I calculated the lattice thermal conductivity at 300 K and Young's modulus of 6 crystals of space group Cm with PBEsol in the unnamed plane-wave code, and the table below lists the results.

| crystal | lattice thermal conductivity at 300 K (W/(m K)) | Young's modulus (GPa) |
|---|---|---|
| AlInBAs3 | 20.4 | 113 |
| ZnGaAgSe3 | 2.7 | 58 |
| Ge3TeSeS | 1.5 | 78 |
| AlIn2SbAs2 | 10.9 | 70 |
| AlInBP3 | 27.5 | 136 |
| AlIn2BiAs2 | 5.5 | 62 |

Of all entries, AlInBP3 comes out with the highest lattice thermal conductivity at 300 K (27.5 W/(m K)), while Ge3TeSeS has the lowest (1.5 W/(m K)). On the whole, the lattice thermal conductivity at 300 K is higher where the Young's modulus is higher. An exception I find is Ge3TeSeS, whose Young's modulus (78 GPa) is higher than that of AlIn2BiAs2 (62 GPa) while its lattice thermal conductivity at 300 K (1.5 W/(m K)) is lower than that of AlIn2BiAs2 (5.5 W/(m K)).

I cannot tell from these calculations whether every one of these crystals can be made. Some are known only on paper.